Computed surface energy and mean nearest-neighbour distance for films with (0001) faces

All entries are calculated values: the surface energy and mean nearest-neighbour distance of 15 films with (0001) faces, computed with SevenNet-0 using SevenNet.

```
crystal,crystal structure,film,surface energy (J/m²),mean nearest-neighbour distance (Å)
Y(0001),hcp,8.4 Å,0.52,3.53
Ag(0001),hcp,9.5 Å,0.73,2.93
Re(0001),P6_3/mmc,11.2 Å,2.19,2.70
TaGe2(0001),P6_222,4.5 Å,1.09,2.68
Cu(0001),hcp,22.7 Å,1.30,2.56
HfNi3(0001),R-3m,12.7 Å,1.80,2.54
WSi2(0001),P6_422,8.9 Å,1.08,2.52
Co(0001),hcp,17.8 Å,1.82,2.47
CoNi2(0001),CdI2 type,6.0 Å,1.60,2.46
LaOF(0001),R-3m,6.7 Å,0.79,2.44
Nb3S4(0001),P6_3/m,8.4 Å,0.82,2.43
Eu2O3(0001),P-3m1,6.0 Å,0.51,2.36
SnO2(0001),P3_121,8.5 Å,0.43,1.97
Ti2O3(0001),R-3c,4.6 Å,0.98,1.90
SiO2(0001),P3_221,9.1 Å,2.21,1.60
```

No crystal in the table exceeds the mean nearest-neighbour distance of Y(0001) (3.53 Å), and none falls below that of SiO2(0001) (1.60 Å). Mean nearest-neighbour distance and surface energy do not appear to be related in any clear way here. Although the mean nearest-neighbour distance of CoNi2(0001), 2.46 Å, is almost equal to that of Nb3S4(0001), 2.43 Å, their surface energies differ clearly, at 1.60 J/m² and 0.82 J/m².